**A look at elastic constant C33 and longitudinal speed of sound in crystals that contain zinc**

For 9 crystals that contain zinc, the elastic constant C33 and longitudinal speed of sound listed here come from calculations with PBEsol, carried out in VASP 6.6.1.

```
crystal      structure  C33 (GPa)  longitudinal speed of sound (km/s)
ZnCu         NiAs type     246.80                               4.762
Zn3CdO4          I-42m     149.34                               5.402
ZnAlAsS            R3m     140.26                               5.565
Zn3CdTeS3         P3m1     122.40                               4.468
Zn3Cd2Se2S3        R3m     118.54                               4.403
Zn2TeS           P-4m2      82.80                               4.377
Zn2AlAuTe4       I-42m      71.68                               3.634
Zn2HgTe2Se       I-4m2      66.80                               3.460
CsZn4Sb2As      P4/mmm      35.81                               2.882
```

CsZn4Sb2As has the lowest longitudinal speed of sound in the table (2.882 km/s), and ZnAlAsS the highest (5.565 km/s). Broadly speaking, a higher elastic constant C33 goes hand in hand with a higher longitudinal speed of sound in this table. The comparison between ZnCu and ZnAlAsS breaks the pattern. The elastic constant C33 is 246.80 GPa for ZnCu and 140.26 GPa for ZnAlAsS, but the longitudinal speed of sound of ZnCu, 4.762 km/s, is lower than the 5.565 km/s found for ZnAlAsS.